## Computed defect formation energy and maximum shift of a host atom for a set of nitrogen vacancies

We report the defect formation energy and maximum shift of a host atom of 9 nitrogen vacancies. Every value results from a calculation with PET-OMAD-S in UPET 0.3.1.

\begin{tabular}{lrrrr}
\hline
crystal & crystal structure & defect & defect formation energy (eV) & max. shift of a host atom (Å) \\
\hline
Ti4CN3 & Cmmm & N vacancy (site 1 of 2), cell of 31 atoms & 2.884 & 0.06 \\
Zr2HfN3 & P-3m1 & N vacancy (next to 6 Zr), cell of 23 atoms & 3.126 & 0.05 \\
Al2Ga3InP3N3 & P31m & N vacancy, cell of 35 atoms & 2.296 & 0.49 \\
HfTi2N3 & P-3m1 & N vacancy (next to 6 Ti), cell of 23 atoms & 2.857 & 0.08 \\
SiGe5N8 & F-43m & N vacancy (next to 3 Ge and 1 Si), cell of 27 atoms & 3.019 & 0.06 \\
Ga2PN & P3m1 & N vacancy, cell of 35 atoms & 1.783 & 0.57 \\
ZrTi2N3 & I4/mmm & N vacancy (next to 5 Ti and 1 Zr), cell of 29 atoms & 2.864 & 0.10 \\
Zr2HfTiN4 & I4/mmm & N vacancy (next to 2 Hf, 2 Ti and 2 Zr), cell of 31 atoms & 3.033 & 0.10 \\
Ge3Sn3N8 & P-6 & N vacancy (next to 2 Ge and 1 Sn), cell of 27 atoms & 1.581 & 0.44 \\
\hline
\end{tabular}

The N vacancy in Ga2PN has the largest maximum shift of a host atom in the table (0.57 Å), and the N vacancy in Zr2HfN3 has the smallest maximum shift of a host atom (0.05 Å). The defect formation energy and the maximum shift of a host atom run in opposite directions: where the defect formation energy is higher, the maximum shift of a host atom is usually smaller. The N vacancy in Zr2HfTiN4 and the N vacancy in Ti4CN3 illustrate a departure: the defect formation energy is 3.033 eV for the N vacancy in Zr2HfTiN4 and 2.884 eV for the N vacancy in Ti4CN3, but the maximum shift of a host atom of the N vacancy in Zr2HfTiN4 (0.10 Å) is larger than that of the N vacancy in Ti4CN3 (0.06 Å). The defects here are neutral. Their energies assume that atoms are exchanged with the pure elements.